Crystals that contain indium: minimum direct gap and mean nearest-neighbour distance from calculation

For each of 10 crystals that contain indium, the following table gives the minimum direct gap and mean nearest-neighbour distance as calculated with SCAN in GPAW.

| crystal | minimum direct gap (eV) | mean nearest-neighbour distance (Å) |
|---|---|---|
| Ga3InAs4 (P-43m) | 0.407 | 2.487 |
| GaInN2 (P3m1) | 0.603 | 2.008 |
| AlGaIn2N4 (P3m1) | 0.966 | 1.979 |
| InP (wurtzite) | 1.045 | 2.546 |
| In2Te5 (I4/m) | 1.295 | 2.850 |
| AlInAsP (Pmm2) | 1.512 | 2.451 |
| LiInO2 (P-6m2) | 1.514 | 2.089 |
| MgZrInIr (F-43m) | 1.526 | 2.836 |
| ScInN2 (P3m1) | 1.749 | 2.115 |
| Al3InP4 (P-43m) | 2.055 | 2.395 |

Across the table, the minimum direct gap ranges from 0.407 eV for Ga3InAs4 to 2.055 eV for Al3InP4. Here the minimum direct gap and the mean nearest-neighbour distance appear to be largely unrelated.

The crystals LiInO2 and MgZrInIr have almost the same minimum direct gap, 1.514 eV and 1.526 eV, but clearly different values of mean nearest-neighbour distance, 2.089 Å and 2.836 Å. The 3 crystals that contain gallium have a mean minimum direct gap of 0.659 eV, compared with 1.528 eV for the rest. From calculations of this kind alone, it is not clear that all of these crystals can be made, and some exist only on paper.